Table of work function, mean nearest-neighbour distance and density of states near the Fermi level for films with (10-10) faces

We calculate the work function, mean nearest-neighbour distance and density of states near the Fermi level of 9 films with (10-10) faces with PBE, using SIESTA, and collect the results in the table below.

| crystal | crystal structure | film | work function (eV) | mean nearest-neighbour distance (Å) | DOS within 0.2 eV of the Fermi level (states/eV per atom) |
|---|---|---|---|---|---|
| ZrN(10-10) | NiAs type | 11.0 Å | 2.6 | 2.2585 | 0.39 |
| MgTa6Ga2C3(10-10) | – | 8 Å, Mg at the surface | 3.5 | 2.3217 | 0.57 |
| Ta3Mo2N5(10-10) | – | 8 Å, Mo at the surface | 4.1 | 2.0673 | 0.65 |
| NiAuSn2(10-10) | P-3m1 | 10.8 Å | 4.2 | 2.6407 | 0.63 |
| Ta3W2N5(10-10) | – | 8 Å, W at the surface | 4.3 | 2.0714 | 0.73 |
| W3Mo3Si2Ge4(10-10) | – | 8 Å, Si at the surface | 4.3 | 2.5120 | 0.75 |
| NiRu(10-10) | R-3m | 4.5 Å | 4.4 | 2.4669 | 2.06 |
| IrRu4(10-10) | – | 12 Å, Ir at the surface | 4.9 | 2.6356 | 1.09 |
| PtRh(10-10) | R-3m | 5.5 Å | 5.1 | 2.6488 | 1.97 |

The table shows a tendency for work function and density of states near the Fermi level to rise together. Compare NiAuSn2(10-10) with Ta3Mo2N5(10-10): NiAuSn2(10-10) has the larger work function, 4.2 eV against 4.1 eV, while its density of states near the Fermi level of 0.63 states/eV per atom is lower than the 0.65 states/eV per atom of Ta3Mo2N5(10-10). A mean density of states near the Fermi level of 0.59 states/eV per atom holds for the 3 crystals that contain nitrogen, against 1.18 states/eV per atom for the remaining ones.